We ran rSCAN calculations in GPAW 26.7.0 for 9 crystals that contain aluminium, and the table shows the resulting density, volume per atom and band gap. Unlike the other columns, the mean atomic mass is worked out from the formula alone.

| crystal | structure | mean atomic mass (u) | density (g/cm³) | volume per atom (Å³) | band gap (eV) |
|---|---|---|---|---|---|
| Li2AlPt | F-43m | 59.0 | 7.150 | 13.70 | 0.000 |
| SrAl2B2S7 | R32 | 32.3 | 2.008 | 26.72 | 2.792 |
| NbAl | WC type | 59.9 | 5.791 | 17.19 | 0.000 |
| Al2GaInN4 | P3m1 | 36.8 | 5.127 | 11.92 | 1.716 |
| ZnAlPd | half-Heusler | 66.3 | 6.478 | 16.98 | 0.000 |
| AlBSbP | P3m1 | 47.6 | 4.072 | 19.43 | 0.887 |
| GaAlN2 | P3m1 | 31.2 | 4.680 | 11.06 | 3.401 |
| GaAlN2 | R3m | 31.2 | 4.681 | 11.06 | 3.228 |
| TaAl10Cu | R-3 | 42.9 | 4.533 | 15.70 | 0.000 |

The 3 crystals that contain gallium have a mean band gap of 2.782 eV. The others average 0.613 eV. As a rule of thumb for this set, the higher the mean atomic mass, the smaller the band gap, with some exceptions. One exception is AlBSbP. Its mean atomic mass is higher than that of TaAl10Cu (47.6 u against 42.9 u), yet its band gap is larger (0.887 eV against 0.000 eV). Calculations of this kind do not show whether all of these crystals can actually be made, and some of them exist only on paper.